The distance to the site's neighbours and change in volume per atom shown here were obtained from PBEsol calculations in VASP for 11 point defects in crystals that contain aluminium.

```
crystal,crystal structure,defect,mean distance to neighbours (Å),change in volume (%)
AlInAsP,R3m,"Sn-doped, −1.5% biaxial strain in the (0001) plane, cell of 28 atoms",2.581,0.60
Sc4AlN5,I4/m,"C-doped, cell of 30 atoms",2.199,0.82
AlIn3SbAsP2,Pm,8.33% Zn,2.478,-2.09
Al5InSb6,Pm,"Zn-doped, cell of 24 atoms",2.626,-0.69
Al10WMo,P312,"Zn-doped, cell of 48 atoms",2.760,-0.16
NaAlI4,Pnma,"K-doped, cell of 24 atoms",3.498,3.55
AlGaIn2As4,P3m1,"Si-doped, cell of 32 atoms",2.459,-0.05
AlIn5As4P2,Pmm2,"Sn-doped, cell of 24 atoms",2.643,1.27
AlIn2As3,Imm2,"Hg-doped, cell of 30 atoms",2.610,1.21
GaAlN2,P3m1,12.5% C,1.999,1.19
Al2AsP,R3m,"Ga-doped, cell of 28 atoms",2.407,-0.09
```

The largest distance to the site's neighbours in the table was found for K-doped NaAlI4, at 3.498 Å, while the smallest distance to the site's neighbours was that of GaAlN2 with 12.5% C, at 1.999 Å. Within this set of crystals, change in volume per atom and distance to the site's neighbours showed no clear connection. Although the change in volume per atom of Hg-doped AlIn2As3 (1.21 %) was very close to that of GaAlN2 with 12.5% C (1.19 %), the distance to the site's neighbours was clearly different: 2.610 Å for Hg-doped AlIn2As3 and 1.999 Å for GaAlN2 with 12.5% C.